All entries in the table below, the gap between filled and empty levels, outward shift of the neighbours and maximum shift of a host atom of 6 point defects in crystals that contain antimony, are results of calculations with PBE+D4 performed in CP2K 2026.2.

<table>
<tr><th>crystal</th><th>crystal structure</th><th>defect</th><th>gap between filled and empty levels (eV)</th><th>mean outward shift of neighbours (Å)</th><th>max. shift of a host atom (Å)</th></tr>
<tr><td>AlGaInSb3</td><td>P3m1</td><td>Al vacancy, cell of 23 atoms</td><td>0.00</td><td>-0.5</td><td>1.881</td></tr>
<tr><td>Al3Ga3Sb5P</td><td>P3m1</td><td>Ga vacancy (site 2 of 3), cell of 35 atoms</td><td>0.00</td><td>-0.4</td><td>0.406</td></tr>
<tr><td>AlGa2Sb3</td><td>P3m1</td><td>Ga vacancy (site 1 of 2), cell of 23 atoms</td><td>0.00</td><td>-0.3</td><td>0.366</td></tr>
<tr><td>LiSbSe2</td><td>R-3m</td><td>Se vacancy, cell of 27 atoms</td><td>0.66</td><td>0.0</td><td>0.234</td></tr>
<tr><td>InSb3S6</td><td>R3m</td><td>S vacancy (site 2 of 6), cell of 29 atoms</td><td>0.07</td><td>-0.2</td><td>0.183</td></tr>
<tr><td>Bi3SbSe6</td><td>–</td><td>Se vacancy (site 2 of 6), sheet, cell of 19 atoms</td><td>0.52</td><td>-0.1</td><td>0.114</td></tr>
</table>

Crystals with a larger gap between filled and empty levels mostly show a larger outward shift of the neighbours too, even if a few do not follow this pattern. If we separate out the 3 crystals that contain gallium, their mean gap between filled and empty levels comes to 0.00 eV, while the rest average 0.42 eV.